This log entry collects the work function, mean nearest-neighbour distance and surface energy of 7 films that contain zirconium, calculated at the r2SCAN+rVV10 level in the unnamed plane-wave code.

```
crystal           crystal structure    film  work function (eV)  mean nearest-neighbour distance (Å)  surface energy (J/m²)
ZrAg(001)                    P4/nmm  19.6 Å                4.13                               2.8847                   2.69
ZrNi2Si2(100)                I4/mmm   7.5 Å                4.69                               2.3365                   2.68
ZrRuP(001)                     Pnma   3.6 Å                3.32                               2.4066                   2.43
ZrTi5N6(100)                   C2/m   6.4 Å                2.95                               2.0911                   1.99
ZrHfTiN3(010)                  Imm2   6.7 Å                2.40                               2.1522                   1.81
ZrFe6Ge4(0001)                 R-3m   6.6 Å                5.17                               2.5752                   1.78
Zr2TaSiC4(11-20)               P3m1   8.5 Å                3.25                               2.0042                   1.77
```

The largest work function in the table belongs to ZrFe6Ge4(0001) (5.17 eV), the smallest work function to ZrHfTiN3(010) (2.40 eV). Crystals with a larger mean nearest-neighbour distance tend to have a larger work function as well, though not in every case. An exception is ZrHfTiN3(010) against Zr2TaSiC4(11-20). Its mean nearest-neighbour distance is larger (2.1522 Å against 2.0042 Å), yet its work function is smaller (2.40 eV against 3.25 eV).